The gap between filled and empty levels and maximum shift of a host atom of point defects in crystals that contain hydrogen

Below are 12 point defects in crystals that contain hydrogen with their gap between filled and empty levels and maximum shift of a host atom, each calculated with r2SCAN using VASP 6.6.1.

```
crystal	crystal structure	defect	gap between filled and empty levels (eV)	max. shift of a host atom (Å)
KH	rock salt	K interstitial, cell of 33 atoms	0.000	0.576
SrAlGeH	P3m1	Al vacancy, cell of 35 atoms	0.000	1.013
CsKHCl	P4mm	Cs vacancy, cell of 31 atoms	0.000	0.262
KCuH3	I4/mcm	C interstitial, cell of 31 atoms	0.367	1.548
CaMg3H8	Immm	H vacancy (next to 1 Ca, 1 H and 2 Mg), cell of 23 atoms	0.453	0.190
CaH2	Pnma	F interstitial, cell of 25 atoms	0.569	2.762
Li2PtH4	I4/mmm	H vacancy, cell of 27 atoms	0.625	0.132
MnH4Cl2O2	C2/m	H vacancy, cell of 35 atoms	0.743	0.420
MgH2	Pbcn	H vacancy, cell of 23 atoms	0.784	0.047
NaHO	P2_1/m	H vacancy, cell of 23 atoms	1.352	0.387
H4NF	P6_3mc	H vacancy (site 1 of 2), cell of 35 atoms	3.066	0.238
LaYH6O6	P-6	O interstitial, cell of 29 atoms	4.667	1.026
```

We see no clear trend linking the maximum shift of a host atom to the gap between filled and empty levels in this set. With almost equal maximum shift of a host atom (1.013 Å for the Al vacancy in SrAlGeH, 1.026 Å for the O interstitial in LaYH6O6), these two still differ clearly in gap between filled and empty levels: 0.000 eV against 4.667 eV.